# Survey of mean nearest-neighbour distance and minimum direct gap across crystals of four elements

Listed below are the mean nearest-neighbour distance and minimum direct gap of 11 crystals of four elements, as obtained from calculations at the LDA level with SIESTA.

| crystal | mean nearest-neighbour distance (Å) | minimum direct gap (eV) |
|---|---|---|
| CdGe2SnO7 (C2) | 1.8272 | 1.9 |
| Zr2HfTiO8 (P-42m) | 1.9795 | 3.4 |
| Y2GaInO6 (P-6m2) | 2.0486 | 2.7 |
| Ba2ZrSnO6 (P4/mmm) | 2.2278 | 2.5 |
| MgZn3HgS5 (R3m) | 2.3480 | 1.1 |
| Li2Be2GeS (P4mm) | 2.3569 | 0.9 |
| Al2GaAs2P (P3m1) | 2.4005 | 1.4 |
| Al3Ga2InAs6 (Pm) | 2.4502 | 0.9 |
| W2Mo2Se5S3 (P3m1) | 2.4627 | 1.3 |
| Al4Sb2AsP (P3m1) | 2.4902 | 0.3 |
| MgCd3Se2S2 (Amm2) | 2.4969 | 1.2 |

Crystals with a larger minimum direct gap tend to have a smaller mean nearest-neighbour distance, although the trend is not without exceptions. W2Mo2Se5S3 and Li2Be2GeS go against this tendency. W2Mo2Se5S3 has the larger minimum direct gap of the two (1.3 eV against 0.9 eV). Yet its mean nearest-neighbour distance is larger: 2.4627 Å against 2.3569 Å.

MgCd3Se2S2 and Al3Ga2InAs6 likewise do not follow the tendency. MgCd3Se2S2 shows the larger minimum direct gap, 1.2 eV compared with 0.9 eV for Al3Ga2InAs6, but its mean nearest-neighbour distance, 2.4969 Å, is larger than the 2.4502 Å of Al3Ga2InAs6. MgCd3Se2S2 shows the largest mean nearest-neighbour distance in the set, 2.4969 Å, while the smallest mean nearest-neighbour distance, 1.8272 Å, is found for CdGe2SnO7.